The density of states near the Fermi level and maximum atomic spin moment given here for 7 films that contain copper are calculated values, obtained with LDA in SIESTA 5.4.2. The crystal structures had previously been relaxed with PBE.

| crystal | crystal structure | film | DOS within 0.2 eV of the Fermi level (states/eV per atom) | max. spin moment of an atom (μB) |
|---|---|---|---|---|
| Ni2CuIr(110) | Pmmm | 4.2 Å | 1.64 | 0.5 |
| CoNi2Cu(110) | P4mm | 7.1 Å | 1.45 | 1.8 |
| Fe6CoCu(010) | – | 8 Å, Cu at the surface | 0.95 | 2.8 |
| VCoCu(100) | I4mm | 7.5 Å | 1.28 | 1.2 |
| Al2CoCu(110) | P4/mmm | 10.2 Å | 0.62 | 0.0 |
| Ni2Cu(11-20) | CdI2 type | 5.0 Å | 1.84 | 0.6 |
| MnZn2Cu(110) | P4/mmm | 7.7 Å | 0.65 | 3.7 |

The largest maximum atomic spin moment in the table is found for MnZn2Cu(110) (3.7 μB), the smallest for Al2CoCu(110) (0.0 μB). No clear relation between the density of states near the Fermi level and the maximum atomic spin moment is apparent in this table.